Using r2SCAN in VASP 6.6.1, we calculated the density and minimum direct gap of 19 crystals that contain oxygen, and the results are collected in the table below.

| crystal | structure | density (g/cm³) | minimum direct gap (eV) |
|---|---|---|---|
| Nb2O5 | I4/mmm | 3.35 | 1.4 |
| LiNbO3 | C2/c | 4.11 | 4.1 |
| LiLaTi2O6 | P4/mmm | 4.83 | 2.7 |
| K3TaV2O9 | P4/mmm | 5.19 | 0.9 |
| KHgO | C2/m | 5.65 | 1.2 |
| VInO4 | I4_1/a | 5.78 | 2.1 |
| LaYO3 | Pnma | 6.00 | 5.0 |
| Sr2Ti3PbO9 | P4/mmm | 6.15 | 2.5 |
| MgRh2O4 | spinel | 6.25 | 1.6 |
| Ba2YTaO6 | P4/mmm | 6.97 | 1.0 |
| MgCd3O4 | Cmmm | 7.18 | 0.5 |
| Ba2HfO4 | I4/mmm | 7.31 | 4.0 |
| Ba2CdWO6 | Fm-3m | 7.52 | 3.7 |
| Ba2Ta2O7 | Imma | 7.61 | 3.6 |
| NbPb2BiO6 | Amm2 | 7.94 | 2.2 |
| SrGe2PbO6 | P4/mmm | 7.95 | 0.7 |
| La2Hf2O7 | Fd-3m | 8.00 | 4.9 |
| NaHf2BiO6 | P4/mmm | 8.44 | 3.1 |
| Ag2WSnO6 | R-3 | 8.46 | 2.4 |

LaYO3 has the largest minimum direct gap in the table, 5.0 eV, and MgCd3O4 the smallest minimum direct gap, 0.5 eV. There is no obvious pattern linking the density to the minimum direct gap in this set. The density of NbPb2BiO6 (7.94 g/cm³) is close to that of La2Hf2O7 (8.00 g/cm³), but the minimum direct gap is not: 2.2 eV for NbPb2BiO6, 4.9 eV for La2Hf2O7.